## Films that contain ruthenium: work function, mean nearest-neighbour distance and surface energy

For 11 films that contain ruthenium we calculated work function, mean nearest-neighbour distance and surface energy with r2SCAN, using VASP 6.6.1, and collected the results in the table.

| crystal | crystal structure | film | work function (eV) | mean nearest-neighbour distance (Å) | surface energy (J/m²) |
|---|---|---|---|---|---|
| NiRu(110) | P4/mmm | 7.3 Å | 4.95 | 2.48 | 2.81 |
| Ta2NbRu3(110) | P4/mmm | 4.3 Å | 4.44 | 2.59 | 2.46 |
| PdRuGe2(010) | Pmn2_1 | 5.8 Å | 4.86 | 2.47 | 2.04 |
| RuB2(100) | Pmmn | 8.6 Å | 5.03 | 1.89 | 2.67 |
| HfRu(110) | CsCl type | 9.1 Å | 4.48 | 2.72 | 2.57 |
| NiRuSiGe(001) | P2_1 | 9.3 Å | 4.47 | 2.37 | 1.85 |
| Al2Ru(110) | I4/mmm | 4.5 Å | 4.56 | 2.56 | 1.96 |
| TaVRu2(110) | P4/mmm | 4.1 Å | 4.52 | 2.54 | 2.75 |
| PtRu5(010) | Pmmn | 6.4 Å | 5.28 | 2.60 | 3.09 |
| In3Ru(001) | P4_2/mnm | 7.2 Å | 4.30 | 2.68 | 1.41 |
| Al3Ru2(110) | I4/mmm | 8.7 Å | 4.61 | 2.52 | 2.21 |

There is a tendency for the work function to be larger in crystals whose surface energy is higher. Ta2NbRu3(110) and Al2Ru(110) go against this. The surface energy is 2.46 J/m² for Ta2NbRu3(110) and 1.96 J/m² for Al2Ru(110), while the work function is 4.44 eV for Ta2NbRu3(110) and 4.56 eV for Al2Ru(110), so Ta2NbRu3(110) has the smaller work function despite its higher surface energy. The same happens for HfRu(110) and PdRuGe2(010). Although HfRu(110) has the higher surface energy of the two (2.57 J/m² for HfRu(110), 2.04 J/m² for PdRuGe2(010)), its work function is smaller, with 4.48 eV against 4.86 eV for PdRuGe2(010). The work function ranges from 4.30 eV for In3Ru(001) up to 5.28 eV for PtRu5(010).